### Density of states near the Fermi level, volume per atom and formation energy calculated for crystals of space group R-3m that contain copper

Calculated values of the density of states near the Fermi level, volume per atom and formation energy for 7 crystals of space group R-3m that contain copper are summarized below. The calculations used PBEsol as implemented in VASP. The mean atomic mass in the table is not a result of the calculations but follows directly from the formula.

```
crystal    DOS within 0.2 eV of the Fermi level (states/eV per atom)  volume per atom (Å³)  formation energy (eV/atom)  mean atomic mass (u)
CuAg                                                            0.28                 14.19                       0.121                 85.71
MgCu3                                                           0.30                 13.16                       0.126                 53.74
Al2Cu3Pt3                                                       0.30                 13.36                      -0.505                103.73
In3Cu                                                           0.37                 21.54                       0.087                102.00
TaCu                                                            0.76                 15.06                       0.279                122.25
CoCu4Pt                                                         1.11                 14.36                       0.551                 84.70
HfCu                                                            1.12                 17.27                       0.175                121.02
```

The highest formation energy in the table belongs to CoCu4Pt (0.551 eV/atom), and the lowest to Al2Cu3Pt3 (-0.505 eV/atom). In general, the density of states near the Fermi level is higher where the formation energy is higher, with some exceptions. An example that departs from the trend is CuAg. Its formation energy of 0.121 eV/atom lies above the -0.505 eV/atom of Al2Cu3Pt3, yet its density of states near the Fermi level is lower: 0.28 states/eV per atom against 0.30 states/eV per atom.